The table lists the volume per atom and density of 8 crystals of space group P6_3/mmc, all calculated with PBE in VASP 6.6.1.

```
crystal,volume per atom (Å³),density (g/cm³)
AlNi4,11.53,7.5
Fe2Pt,13.56,12.5
Rh4Ir,14.21,14.1
GaW,20.83,10.1
InBiO,21.37,8.8
CdTe,35.08,5.7
KHfAs,35.76,4.5
CsH,39.43,2.8
```

Crystals with a larger volume per atom mostly have a lower density. Rh4Ir and AlNi4 go against this tendency. Rh4Ir has the larger volume per atom (14.21 Å³ against 11.53 Å³), yet its density, 14.1 g/cm³, is higher than that of AlNi4, 7.5 g/cm³. For Rh4Ir, the larger volume per atom is outweighed by heavier atoms. Its mean atomic mass is 121 u, compared with 52 u for AlNi4, which makes Rh4Ir the denser of the two. The density is highest for Rh4Ir at 14.1 g/cm³ and lowest for CsH at 2.8 g/cm³. Because PBE usually overestimates volumes slightly, the densities it gives tend to be slightly low.